Table of substitution energy and maximum atomic spin moment for point defects in crystals that contain tin

This table gives substitution energy and maximum atomic spin moment for 7 point defects in crystals that contain tin. Calculations done in the unnamed code at the HSE06 level.

| crystal | crystal structure | defect | substitution energy (eV) | max. spin moment of an atom (μB) |
|---|---|---|---|---|
| Au5Sn | R32 | Mn-doped, cell of 24 atoms | -0.756 | 4.613 |
| SnS2 | Fd-3m | Re-doped, cell of 24 atoms | 0.349 | 1.958 |
| SrSnO3 | Imma | V-doped, cell of 30 atoms | -2.750 | 0.855 |
| Cu2ZnSnSe4 | I-42m | Re-doped, cell of 40 atoms | 2.520 | 0.617 |
| SnS | Pnma | Ir-doped, cell of 32 atoms | 1.964 | 0.498 |
| SnO2 | Pbcn | Ag-doped, cell of 24 atoms | 7.866 | 0.351 |
| Ca2SnO4 | Pbam | Cd-doped, cell of 28 atoms | 5.867 | 0.316 |

Crystals with a higher substitution energy mostly have a smaller maximum atomic spin moment. Not without exceptions. One case that does not fit: Mn-doped Au5Sn against V-doped SrSnO3. The substitution energy of Mn-doped Au5Sn is higher (-0.756 eV against -2.750 eV). Its maximum atomic spin moment is larger (4.613 μB against 0.855 μB). Substitution energy runs from -2.750 eV for V-doped SrSnO3 up to 7.866 eV for Ag-doped SnO2. Only neutral defects are considered. Atoms are exchanged with the pure elements.